# Effective electron mass and effective hole mass computed for a set of crystals that contain arsenic

This table collects calculated effective electron mass and effective hole mass for 15 crystals that contain arsenic, obtained with PBE+D3 in CP2K 2026.2.

```
crystal           structure  electron mass (mₑ)  hole mass (mₑ)
Ga3As2P                P3m1               0.041           0.092
Al2InAsP2                Cm               0.356           0.254
Al7InSb4As2P2            Cm               0.192           0.246
LiAs2HO6                R32               0.162           0.324
Ga6AsP5                P3m1               0.101           0.203
AlIn2AsP2                Cm               0.073           0.147
GaBSbAs                 R3m               0.308           0.138
BAs             zinc blende               0.289           0.235
Ba3Zn3AsPTeO14           P3               0.568           3.893
Ga4AsP3                Amm2               0.095           0.161
B3SbAsP                P3m1               0.319           0.256
AlGa4InAs6             C222               0.022           0.060
AlGa6InAs6P2             Cm               0.035           0.087
Ga3AsP2                P3m1               0.072           0.148
Al2GaInSb2AsP            Cm               0.064           0.116
```

In general, the effective electron mass is larger where the effective hole mass is larger. Ga6AsP5 and GaBSbAs are one exception to this tendency: Ga6AsP5 has the larger effective hole mass (0.203 mₑ against 0.138 mₑ), yet its effective electron mass is smaller (0.101 mₑ against 0.308 mₑ). Another exception concerns LiAs2HO6 and Al2InAsP2. The effective hole mass of LiAs2HO6 is larger (0.324 mₑ against 0.254 mₑ), but its effective electron mass is smaller (0.162 mₑ against 0.356 mₑ for Al2InAsP2). Among these crystals, the effective hole mass is largest for Ba3Zn3AsPTeO14 (3.893 mₑ) and smallest for AlGa4InAs6 (0.060 mₑ).